**A table of effective electron mass, mean nearest-neighbour distance and density for crystals that contain cadmium**

Here we look at 12 crystals that contain cadmium. For each one, HSE06 calculations in VASP gave the effective electron mass, mean nearest-neighbour distance and density shown in the table.

```
crystal      structure  electron mass (mₑ)  mean nearest-neighbour distance (Å)  density (g/cm³)
ZnCd3Te3S         Amm2               0.126                                2.656              5.5
CdAg2SiTe4       I-42m               0.110                                2.638              5.7
ZnCd3Te2SeS         Pm               0.124                                2.613              5.4
LiInCd2Se4       I-42m               0.169                                2.594              5.0
CdCu2SiTe4       I-42m               0.118                                2.592              5.7
CdHgSeS           P3m1               0.076                                2.587              6.4
AlCdSbSe           R3m               0.126                                2.555              4.9
AlCd2CuSe4         I-4               0.134                                2.474              5.2
HfCdCu2S4        I-42m               0.691                                2.381              5.3
HfCd4SiO8         P2/m               0.262                                2.034              7.7
CdTiO3          I4/mcm               0.337                                2.023              6.3
AlCdNO          Pmc2_1               0.254                                1.923              5.5
```

HfCdCu2S4 has the largest effective electron mass, 0.691 mₑ, and CdHgSeS the smallest, 0.076 mₑ. Compare the effective electron mass and mean nearest-neighbour distance columns: a larger effective electron mass tends to go with a smaller mean nearest-neighbour distance. An exception is ZnCd3Te3S: its effective electron mass is larger than that of CdHgSeS (0.126 mₑ against 0.076 mₑ), yet its mean nearest-neighbour distance is larger (2.656 Å against 2.587 Å).